# Log entry: lattice parameter c, mean nearest-neighbour distance and Fermi velocity of crystals of the CdI2 type

Calculated values, WC in SIESTA: lattice parameter c, mean nearest-neighbour distance and Fermi velocity for 11 crystals of the CdI2 type, one row per crystal.

```
crystal   c (Å)  mean nearest-neighbour distance (Å)  mean Fermi velocity (×10⁵ m/s)
LiSi2    4.3609                               2.5065                            5.59
Mo2C     4.6306                               2.1085                            6.34
CaSi2    4.8249                               2.5992                            6.59
MgSi2    4.8930                               2.5386                            8.94
SrSi2    5.0476                               2.6643                            6.28
MnCo2    5.9497                               2.4048                            2.86
Ga2Cu    6.0118                               2.5476                           10.89
Fe2Ni    6.1808                               2.4849                            3.15
Al2Cu    6.2222                               2.5610                            9.51
Al2Ga    7.0206                               2.8494                           13.62
GaSi2    7.3281                               2.7492                           12.49
```

I get the smallest mean nearest-neighbour distance for Mo2C (2.1085 Å) and the largest mean nearest-neighbour distance for Al2Ga (2.8494 Å). I see a tendency for the mean nearest-neighbour distance to be larger where the Fermi velocity is higher. MgSi2 and SrSi2 do not fit the trend: Fermi velocity 8.94 ×10⁵ m/s against 6.28 ×10⁵ m/s, yet mean nearest-neighbour distance 2.5386 Å against 2.6643 Å, so the mean nearest-neighbour distance of MgSi2 is smaller. Going down the group in the series MgSi2 2.5386 Å, CaSi2 2.5992 Å, SrSi2 2.6643 Å, the mean nearest-neighbour distance rises at each step.